### A table of band gaps for crystals that contain iodine

The table below collects the band gaps for 9 crystals that contain iodine, computed with LDA (VWN) in FLEUR. One thing to keep in mind is that the structures were relaxed beforehand with a different method, PBEsol. Mean atomic mass is different: there is no calculation behind it, just the chemical formula.

| crystal | mean atomic mass (u) | band gap (eV) |
|---|---|---|
| LiI (rock salt) | 66.92 | 4.26 |
| KI (rock salt) | 83.00 | 3.66 |
| SrLi4Se2I2 (P4/mmm) | 58.57 | 1.92 |
| NaPbI3 (cubic perovskite) | 122.18 | 1.12 |
| CaHgAsI (Pmm2) | 110.62 | 1.07 |
| CaMgAsI (Pmm2) | 66.55 | 0.94 |
| Cs2SI3Br3 (R3m) | 102.03 | 0.74 |
| FePI (Pmn2_1) | 71.24 | 0.31 |
| MnGaSe2I (P2/m) | 81.90 | 0.00 |

As for mean atomic mass and band gap, I can't see a clear link between them in these numbers. If we look down the band gap column, LiI has the largest band gap, 4.26 eV, while MnGaSe2I has the smallest band gap, 0.00 eV. In mean atomic mass, KI and MnGaSe2I are almost level, 83.00 u against 81.90 u. In band gap they are clearly apart, 3.66 eV against 0.00 eV.